The table below lists the refractive index and lattice parameter a of 10 crystals of space group P-42m, which I calculated with PBE in VASP 6.6.1. I derived the mean atomic mass from each formula. It is not an output of the calculations.

| crystal | long-wavelength refractive index | mean atomic mass (u) | a (Å) |
|---|---|---|---|
| Li2HgI4 | 2.04 | 103.2 | 6.535 |
| NaLi2TiCuSe4 | 2.17 | 51.6 | 6.291 |
| Hf2TiSnO8 | 2.35 | 54.3 | 5.140 |
| ZrHf2TiO8 | 2.36 | 52.0 | 5.079 |
| MgZn6CdS8 | 2.38 | 49.1 | 5.538 |
| Mg2ZnCdSe4 | 2.42 | 67.8 | 5.994 |
| ScAl2InN4 | 2.45 | 33.7 | 4.629 |
| NaSr2LaTi4O12 | 2.54 | 36.0 | 5.520 |
| NaSrLaTi4PbO12 | 2.64 | 42.0 | 5.531 |
| NaLaTi4Pb2O12 | 2.74 | 48.0 | 5.540 |

Sorting the table by mean atomic mass puts most crystals in roughly the reverse order by refractive index, so a higher mean atomic mass usually means a lower refractive index. An example against the trend: Mg2ZnCdSe4 has a higher mean atomic mass than NaLi2TiCuSe4, 67.8 u compared with 51.6 u, and still a higher refractive index, 2.42 compared with 2.17.

The refractive index ranges from 2.04 for Li2HgI4 to 2.74 for NaLaTi4Pb2O12. I split the table into the 3 crystals that contain lanthanum and the remainder. The mean refractive index is 2.64 in the first group and 2.31 in the second.